# Density, lattice parameter a and density of states near the Fermi level of crystals of space group P-62m that contain silicon

The density, lattice parameter a and density of states near the Fermi level shown for these 12 crystals of space group P-62m that contain silicon come from PBE calculations run in VASP. No calculation is needed for the mean atomic mass, which the formula fixes.

```
crystal,density (g/cm³),a (Å),DOS within 0.2 eV of the Fermi level (states/eV per atom),mean atomic mass (u)
CoMoSi,7.98,6.031,1.116,61.0
Ru6Si2Ge,9.71,6.126,0.890,81.7
NiPdSi,8.37,6.156,0.246,64.4
VRuSi,7.29,6.375,1.102,60.0
NbMnSi,7.06,6.421,0.698,58.6
ScCuSi,4.82,6.423,0.195,45.5
NbCrSi,6.81,6.638,0.552,57.7
CaCuSi,3.91,6.695,0.506,43.9
NbMoSi,7.74,6.946,0.409,72.3
NbWSi,10.84,6.957,0.385,101.6
Cs3NbAl2Si3,3.39,7.498,0.963,70.0
Au6Si2B,13.37,8.002,0.282,138.8
```

As a rule, the density is higher where the mean atomic mass is higher, with some exceptions. Cs3NbAl2Si3 has a higher mean atomic mass than NbMnSi (70.0 u against 58.6 u). Its density, at 3.39 g/cm³, is nevertheless lower than the 7.06 g/cm³ of NbMnSi. Cs3NbAl2Si3 is less dense than NbMnSi although its atoms are heavier. The reason is the larger volume per atom, 34.302 Å³ against 13.786 Å³, since density is the mean atomic mass divided by the volume per atom.